Each row of the table is one of 16 crystals that contain cadmium, with its band gap, effective electron mass, density and formation energy as obtained from PBE calculations in VASP 6.6.1.

| crystal | band gap (eV) | electron mass (mₑ) | density (g/cm³) | formation energy (eV/atom) |
|---|---|---|---|---|
| HfCd2PbO6 (I4/m) | 0.6 | 0.17 | 8.574 | -1.595 |
| CdCo4HgO8 (F-43m) | 0.5 | 0.80 | 7.366 | -0.932 |
| ZnGa4CdO8 (C2/m) | 0.8 | 0.18 | 6.114 | -1.600 |
| Ba4CdO5 (I4/mmm) | 1.7 | 0.49 | 5.920 | -2.139 |
| Zn2Cd2HgSe3S2 (Cm) | 0.4 | 0.06 | 5.526 | -0.569 |
| Zn6CdHgSe8 (Cm) | 0.4 | 0.06 | 5.509 | -0.610 |
| Mg2ZnCdO4 (Imm2) | 0.7 | 0.22 | 5.503 | -1.863 |
| Mg2Cd2HgTe5 (P3m1) | 0.3 | 0.06 | 5.171 | -0.557 |
| Zn2Cd2TeSe2S (Pmm2) | 0.6 | 0.08 | 5.168 | -0.591 |
| MgZnCd2Te3Se (Pm) | 0.9 | 0.09 | 4.994 | -0.607 |
| CaY4CdSe8 (F-43m) | 1.3 | 0.28 | 4.477 | -1.715 |
| Mg10ZnCdO12 (P-1) | 3.0 | 0.32 | 4.235 | -2.438 |
| Cs2CdPbBr3Cl3 (Cmmm) | 1.7 | 0.35 | 4.221 | -1.432 |
| Zn3CdS4 (R3m) | 1.5 | 0.15 | 4.196 | -0.739 |
| Al6Cd4SO12 (I-43m) | 2.7 | 0.38 | 3.880 | -2.342 |
| MgAl3InCdS8 (R3m) | 1.9 | 0.40 | 3.412 | -0.963 |

The 8 crystals that contain zinc have a mean effective electron mass of 0.14 mₑ, against 0.37 mₑ for the rest. In this table, a higher formation energy mostly goes along with a smaller effective electron mass. One exception is CdCo4HgO8 compared with Mg2ZnCdO4: its formation energy is higher, -0.932 eV/atom against -1.863 eV/atom, but its effective electron mass of 0.80 mₑ is larger than the 0.22 mₑ of Mg2ZnCdO4.